## Isotopically pure lattice thermal conductivity at 300 K, minimum optical phonon frequency, elastic constant C44 and longitudinal speed of sound of crystals that contain aluminium

The isotopically pure lattice thermal conductivity at 300 K, minimum optical phonon frequency, elastic constant C44 and longitudinal speed of sound of 9 crystals that contain aluminium are listed in the table below. All values were calculated at the PET-OMAD-S level with UPET 0.3.1.

```
crystal,structure,"lattice thermal conductivity at 300 K, single isotopes (W/(m K))",min. optical phonon at Γ (cm⁻¹),C44 (GPa),longitudinal speed of sound (km/s)
Zn2AlCuS4,I-42m,14.54,86.0,47.4,5.687
AlTlAsP,R3m,15.62,45.9,24.6,4.209
AlCd2AgSe4,I-42m,2.60,38.1,23.4,3.773
AlGaBiAs,P3m1,3.13,26.4,21.8,3.713
Al2GaAs3,P3m1,34.67,56.0,32.0,5.213
Al2InN3,I-4m2,84.84,153.6,113.6,7.634
AlGa2InP4,P-4m2,29.70,62.5,49.5,5.672
Al3As2N,I-4m2,15.39,83.7,58.8,6.337
ScAl2Ga3N6,P-4m2,71.28,93.5,86.8,7.743
```

A tendency for the isotopically pure lattice thermal conductivity at 300 K to be higher in crystals whose elastic constant C44 is higher can be seen in the table. This tendency does not hold for Al3As2N and Al2GaAs3. Although Al3As2N has the higher elastic constant C44 of the two (58.8 GPa against 32.0 GPa), its isotopically pure lattice thermal conductivity at 300 K, 15.39 W/(m K), is lower than that of Al2GaAs3, 34.67 W/(m K).

Among the crystals considered, Al2InN3 has the highest isotopically pure lattice thermal conductivity at 300 K, at 84.84 W/(m K), while the lowest isotopically pure lattice thermal conductivity at 300 K, 2.60 W/(m K), is obtained for AlCd2AgSe4. A mean isotopically pure lattice thermal conductivity at 300 K of 57.17 W/(m K) is obtained for the 3 crystals that contain nitrogen, and one of 16.71 W/(m K) for the remaining crystals.

Whether all of these crystals can actually be prepared is not shown by calculations of this type, and some of them exist only as theoretical structures.